## Calculated density of states near the Fermi level and work function of sheets that contain rhenium

This entry collects 9 sheets that contain rhenium. For each one, the density of states near the Fermi level and work function were calculated with PBEsol, and the runs were done in Quantum ESPRESSO.

```
crystal    DOS within 0.2 eV of the Fermi level (states/eV per atom)  work function (eV)
ReMoSe2S2                                                       0.47                4.35
ReWTe4                                                          0.33                4.27
ReWSe4                                                          0.24                4.70
ReMoTe4                                                         0.36                4.41
ReW2S6                                                          0.50                4.02
Nb2ReS6                                                         0.39                5.75
ReMoSe4                                                         0.42                4.31
Re2WS6                                                          0.82                4.19
ReMo2S6                                                         0.49                4.26
```

Crystals with a larger work function tend to have a lower density of states near the Fermi level, though the trend has exceptions. There are exceptions, ReMoSe2S2 among them. Its work function (4.35 eV) is larger than that of ReWTe4 (4.27 eV), while its density of states near the Fermi level (0.47 states/eV per atom) is higher than that of ReWTe4 (0.33 states/eV per atom). The largest work function in the table belongs to Nb2ReS6, at 5.75 eV. At the other end, ReW2S6 has the smallest work function, at 4.02 eV.